For 10 films with (11-20) faces, we collect here the surface energy, electron affinity and band gap as calculated with rev-vdW-DF2 using CP2K.

| crystal | crystal structure | film | surface energy (J/m²) | electron affinity (eV) | band gap (eV) |
|---|---|---|---|---|---|
| GeSnTeSe(11-20) | R3m | 6.3 Å | 0.5 | 4.091 | 0.65 |
| LaYO3(11-20) | P3m1 | 7.6 Å | 1.3 | 1.704 | 2.59 |
| AlGaAsN(11-20) | P3m1 | 3.6 Å | 0.3 | 3.292 | 2.15 |
| Pb2SeS(11-20) | R-3m | 8.6 Å | 0.4 | 3.475 | 1.18 |
| CdZnS2(11-20) | P3m1 | 5.9 Å | 0.5 | 4.149 | 2.10 |
| InBSbN(11-20) | P3m1 | 7.2 Å | 0.4 | 4.256 | 0.18 |
| PdTeSe(11-20) | P3m1 | 3.9 Å | 0.7 | 4.352 | 0.27 |
| CdHgS2(11-20) | P3m1 | 8.3 Å | 0.4 | 4.845 | 1.27 |
| Al2CS(11-20) | R-3m | 6.4 Å | 1.7 | 4.265 | 0.42 |
| ZnCdTe2(11-20) | P3m1 | 8.8 Å | 0.3 | 3.712 | 1.72 |

There is a general trend for the electron affinity to be smaller where the band gap is larger. CdZnS2(11-20) does not fit this tendency: its band gap is larger than that of Pb2SeS(11-20) (2.10 eV against 1.18 eV), yet its electron affinity is larger (4.149 eV against 3.475 eV). Of all entries, CdHgS2(11-20) shows the largest electron affinity, 4.845 eV, and LaYO3(11-20) the smallest, 1.704 eV.